**Band gap, density and volume per atom for crystals that contain silicon, as calculated**

The table below lists the band gap, density and volume per atom of 15 crystals that contain silicon, all calculated with LDA+U in SIESTA.

| crystal | structure | band gap (eV) | density (g/cm³) | volume per atom (Å³) |
|---|---|---|---|---|
| SnSiO4 | P6_3mc | 2.8 | 2.6 | 22.387 |
| TiSiSn2O8 | P-1 | 2.2 | 5.8 | 10.447 |
| TiSiO4 | P2 | 3.9 | 2.4 | 16.379 |
| TiSiO4 | P6_3mc | 4.2 | 1.9 | 20.555 |
| TiSiO4 | Pmmm | 1.4 | 4.3 | 9.073 |
| Li8SiSnO8 | Amm2 | 3.4 | 3.2 | 9.486 |
| SnSiO4 | Cmmm | 2.0 | 5.9 | 9.850 |
| SiO2 | Pbcn | 6.0 | 4.4 | 7.544 |
| SiGeO4 | P6_3mc | 4.2 | 2.4 | 18.858 |
| SnSiO4 | Pmmm | 1.6 | 5.8 | 10.052 |
| HfSiO4 | P6_3mc | 5.3 | 3.3 | 22.517 |
| TiSiO4 | F-43m | 4.3 | 1.9 | 20.575 |
| TiSi2SnO8 | Pmmm | 1.5 | 5.1 | 9.584 |
| WSiO5 | I4mm | 1.5 | 4.8 | 14.530 |
| SiGeSn2O8 | Cmm2 | 1.2 | 6.3 | 10.262 |

The band gap is largest for SiO2, at 6.0 eV, and smallest for SiGeSn2O8, at 1.2 eV. On the whole, the band gap is smaller where the density is higher, although this is a tendency and not a strict rule. SiO2 and TiSiO4 (P2) go against this. Although SiO2 has the higher density of the two (4.4 g/cm³ and 2.4 g/cm³), its band gap of 6.0 eV is larger than the 3.9 eV of TiSiO4 (P2). The mean band gap is 2.1 eV for the 7 crystals that contain tin and 3.9 eV for all the others.